Calculated values of density of states near the Fermi level and formation energy for crystals that contain titanium

The density of states near the Fermi level and formation energy shown in the table for 11 crystals that contain titanium are not measured but computed, using PBEsol as implemented in Quantum ESPRESSO. The mean atomic mass given in the table is not a result of the calculations but follows directly from the chemical formula.

```
crystal,structure,DOS within 0.2 eV of the Fermi level (states/eV per atom),formation energy (eV/atom),mean atomic mass (u)
TiNb2CN2,P-6m2,0.67,-1.07,45.6
Ti3NO2,P-3m1,0.52,-2.36,31.6
Ti4Cu3Ag,Amm2,0.61,-0.12,61.2
TiRh,WC type,1.45,-0.46,75.4
HfTiTa2Si4,R3m,0.59,-0.32,87.6
ZrTiN2,P-3m1,0.42,-1.62,41.8
TiPd2Ir,Heusler,0.91,-0.23,113.2
TiTaC2,I4_1/amd,0.28,-0.87,63.2
HfTi5Ge4,P4/m,0.81,-0.72,70.8
HfTi3N4,P4/mmm,0.40,-1.93,47.3
TiTaSi2Ge2,F222,0.28,-0.50,71.7
```

- Ti4Cu3Ag stands out with a formation energy of −0.12 eV/atom, the highest in the table, while the formation energy of Ti3NO2, at −2.36 eV/atom, is the lowest.
- A general trend links the two properties, in that a higher formation energy usually comes with a higher mean atomic mass.
- A counterexample is provided by Ti4Cu3Ag, whose formation energy of −0.12 eV/atom is higher than the −0.46 eV/atom of TiRh, while its mean atomic mass (61.2 u) is nevertheless lower than the 75.4 u of TiRh.
- A mean formation energy of −1.75 eV/atom is found for the 4 crystals that contain nitrogen, against −0.46 eV/atom for all the rest.